The table lists substitution energy and density of states near the Fermi level for 12 tungsten-doped crystals that contain nitrogen. We compute every value with r2SCAN, running VASP 6.6.1.

```
crystal,crystal structure,defect,substitution energy (eV),DOS within 0.4 eV of the Fermi level (states/eV per atom)
Zr2Hf2CN3,R-3m,"W-doped, cell of 32 atoms",3.98,0.25
Hf3TiN4,Pmmm,"W-doped, cell of 32 atoms",3.84,0.33
Zr2HfTiN4,P2/m,"W-doped, cell of 32 atoms",3.77,0.35
Hf8CN4,R-3m,"W-doped, cell of 52 atoms",2.11,0.42
NbMoN2,P-6m2,"W-doped, cell of 32 atoms",2.00,0.42
TaNb2N3,Amm2,"W-doped, cell of 30 atoms",1.76,0.08
NbN,WC type,"W-doped, cell of 36 atoms",1.70,0.08
Zr3NbC2N2,R-3m,"W-doped, cell of 32 atoms",1.57,0.30
Zr2NbC2N,P-3m1,"W-doped, cell of 24 atoms",1.56,0.25
MoN,P6_3mc,"W-doped, cell of 32 atoms",0.51,0.36
Ti2NbMoN4,P-3m1,"W-doped, cell of 32 atoms",0.36,0.57
TiMoN2,P-6,"W-doped, cell of 36 atoms",0.18,0.28
```

In this table, substitution energy and density of states near the Fermi level don't track each other in any clear way. The 4 crystals that contain hafnium have a mean substitution energy of 3.42 eV, and the others have one of 1.21 eV. Each defect is neutral, and we count its energy with atoms going to or coming from the pure elements.